**Calculated density of states near the Fermi level and work function of films that contain nickel**

We calculated the density of states near the Fermi level and work function of 11 films that contain nickel with optB88-vdW as implemented in SIESTA 5.4.2, and the table that follows reports the values obtained. The structures used here were not relaxed in the present calculations but had previously been relaxed with PBEsol.

```
crystal         crystal structure    film  DOS within 0.2 eV of the Fermi level (states/eV per atom)  work function (eV)
Al3Ni(010)                   Pnma  11.0 Å                                                       0.34               3.819
NiPtSiGe(010)              P2_1/m   3.5 Å                                                       0.41               4.638
HfNiSi4(11-20)               R-3m   5.5 Å                                                       0.51               4.507
Al2NiRh(110)               P4/mmm   4.1 Å                                                       0.56               4.682
Al2CoNi(100)                 P2_1   9.1 Å                                                       0.59               4.490
TiNiGe2(100)               Pmn2_1   7.7 Å                                                       0.61               4.301
FeNi2(001)                   P2/m   6.0 Å                                                       1.02               4.879
FeNiPt2(110)                 Pmmm   6.5 Å                                                       1.07               5.204
Fe2NiPt(110)                 Pmmm   4.2 Å                                                       1.10               4.810
AlNi3(111)             Cu3Au type   4.1 Å                                                       1.20               4.773
Ni3Ru(100)                   Pmmn   4.1 Å                                                       1.79               5.177
```

The density of states near the Fermi level and the work function broadly rise together: crystals whose density of states near the Fermi level is higher usually also have a larger work function. Not all crystals follow the trend, as TiNiGe2(100) and NiPtSiGe(010) show. The density of states near the Fermi level is higher for TiNiGe2(100) (0.61 states/eV per atom versus 0.41 states/eV per atom), but the work function of TiNiGe2(100), 4.301 eV, is smaller than that of NiPtSiGe(010), 4.638 eV. A second departure from this tendency appears for AlNi3(111) and FeNi2(001): although AlNi3(111) has the higher density of states near the Fermi level (1.20 states/eV per atom against 1.02 states/eV per atom), its work function of 4.773 eV is smaller than the 4.879 eV found for FeNi2(001).